**Table of distance to the site's neighbours, substitution energy and density of states near the Fermi level for point defects in crystals that contain platinum**

Using VASP and r2SCAN, we calculated the distance to the site's neighbours, substitution energy and density of states near the Fermi level for 11 point defects in crystals that contain platinum, and the table shows the results.

| crystal | crystal structure | defect | mean distance to neighbours (Å) | substitution energy (eV) | DOS within 0.4 eV of the Fermi level (states/eV per atom) |
|---|---|---|---|---|---|
| SrPt2 | cubic Laves | Ta-doped, cell of 24 atoms | 3.258 | 3.544 | 0.6 |
| BaPtP | P2_13 | Sr-doped, cell of 24 atoms | 3.664 | 0.083 | 0.4 |
| PtSn2 | fluorite | Al-doped, cell of 24 atoms | 2.692 | -0.758 | 0.3 |
| LiSc2Pt | Heusler | Ti-doped, cell of 32 atoms | 2.772 | 0.745 | 0.6 |
| PdPtTe2Se2 | Pm | P-doped, cell of 24 atoms | 2.387 | 0.472 | 0.3 |
| Pt | fcc | Zn-doped, cell of 27 atoms | 2.752 | -1.623 | 1.3 |
| AlPt2 | Pnma | Sn-doped, cell of 24 atoms | 2.757 | 1.876 | 0.3 |
| TiPt3 | P6_3/mmc | Au-doped, cell of 32 atoms | 2.797 | 0.981 | 0.5 |
| Al3Pt2 | P-3m1 | Ga-doped, cell of 30 atoms | 2.811 | 0.722 | 0.2 |
| CaPtSi3 | I4mm | Sr-doped, cell of 25 atoms | 3.277 | 0.001 | 0.3 |
| In2Pt | antifluorite | Hg-doped, cell of 24 atoms | 2.830 | 0.855 | 0.4 |

Of all the crystals here, Sr-doped BaPtP has the largest distance to the site's neighbours (3.664 Å) and P-doped PdPtTe2Se2 the smallest (2.387 Å). Knowing the substitution energy of a crystal here tells you little about its distance to the site's neighbours.